### Crystals that contain silicon compared by density of states near the Fermi level and Fermi velocity

Here we compare density of states near the Fermi level and Fermi velocity for 7 crystals that contain silicon. The values come from calculations with PBEsol, run in FLEUR. Mean atomic mass needs no calculation. The formula alone gives it.

| crystal | structure | mean atomic mass (u) | DOS within 0.2 eV of the Fermi level (states/eV per atom) | mean Fermi velocity (×10⁵ m/s) |
|---|---|---|---|---|
| NaSi | CsCl type | 25.54 | 0.402 | 11.283 |
| Ni3Si | Fm-3m | 51.04 | 0.658 | 4.595 |
| Mo2SiP | P-6m2 | 62.74 | 0.444 | 4.444 |
| Mo2SiGe | Heusler | 73.15 | 1.138 | 4.425 |
| PtSiGe | I-4m2 | 98.60 | 0.468 | 7.045 |
| PdPtSi | I-4m2 | 109.86 | 0.425 | 6.803 |
| PtIrSi2 | P4/mmm | 110.87 | 0.648 | 5.710 |

Of all the crystals here, NaSi has the highest Fermi velocity. Its value is 11.283 ×10⁵ m/s. The lowest Fermi velocity is that of Mo2SiGe, 4.425 ×10⁵ m/s. Fermi velocity and density of states near the Fermi level tend to move in opposite directions. Where the Fermi velocity is higher, the density of states near the Fermi level is mostly lower.

One exception is PtIrSi2 compared with Mo2SiP. The Fermi velocity of PtIrSi2 is higher (5.710 ×10⁵ m/s against 4.444 ×10⁵ m/s). Its density of states near the Fermi level, 0.648 states/eV per atom, is still higher than the 0.444 states/eV per atom of Mo2SiP. By Fermi velocity, Mo2SiP and Mo2SiGe are almost equal (4.444 ×10⁵ m/s and 4.425 ×10⁵ m/s). By density of states near the Fermi level, they are not: 0.444 states/eV per atom against 1.138 states/eV per atom.